## Table of distance to the site's neighbours, change in volume per atom and substitution energy for point defects in crystals that contain silicon

Each row of the table is one of 14 point defects in crystals that contain silicon. The columns give the distance to the site's neighbours, change in volume per atom and substitution energy. All entries were obtained with SevenNet-l3i5 in SevenNet 0.13.0.

| crystal | crystal structure | defect | mean distance to neighbours (Å) | change in volume (%) | substitution energy (eV) |
|---|---|---|---|---|---|
| Si4SnC5 | P3m1 | In-doped, cell of 40 atoms | 2.154 | −0.1 | 0.372 |
| Si6Ge3Sn2C | P1 | As-doped, cell of 48 atoms | 2.574 | 0.0 | −0.165 |
| SiGe | P2_1/m | S-doped, −1.2% biaxial strain in the (001) plane, cell of 32 atoms | 2.493 | 0.1 | 0.424 |
| Si5Ge3 | R3m | P-doped, cell of 32 atoms | 2.432 | 0.1 | 0.300 |
| Pt2Si | P31m | Au-doped, cell of 27 atoms | 2.874 | 0.3 | 0.650 |
| PtIrSi2 | Pmn2_1 | Ge-doped, cell of 32 atoms | 2.650 | 0.5 | 0.532 |
| Pd4Pt2Si3 | Amm2 | Au-doped, cell of 36 atoms | 2.558 | 0.8 | 1.326 |
| TiPt3Si4 | Pm | Ge-doped, cell of 32 atoms | 2.700 | 0.8 | 0.225 |
| SiSnC2 | P3m1 | Bi-doped, cell of 36 atoms | 2.258 | 1.4 | 1.766 |
| WSiGe | C2/m | In-doped, cell of 36 atoms | 2.774 | 1.5 | 1.519 |
| SiO2 | P4_2/mnm | N-doped, cell of 24 atoms | 1.735 | 1.6 | 4.966 |
| Si2GeN4 | P2_1/m | Se-doped, cell of 28 atoms | 2.366 | 2.4 | 3.587 |
| CoSi | CsCl type | Ag-doped, cell of 32 atoms | 2.602 | 4.1 | 3.556 |
| Si3Sn3N8 | P-6 | Bi-doped, cell of 28 atoms | 2.163 | 5.2 | 5.268 |

Crystals with a higher substitution energy mostly have a larger change in volume per atom as well. S-doped SiGe does not fit this pattern when set beside Ge-doped TiPt3Si4. Its substitution energy is higher, 0.424 eV against 0.225 eV. Its change in volume per atom is smaller, 0.1 % against 0.8 %. Bi-doped Si3Sn3N8 has the largest change in volume per atom of the table, 5.2 %. In-doped Si4SnC5 has the smallest, −0.1 %.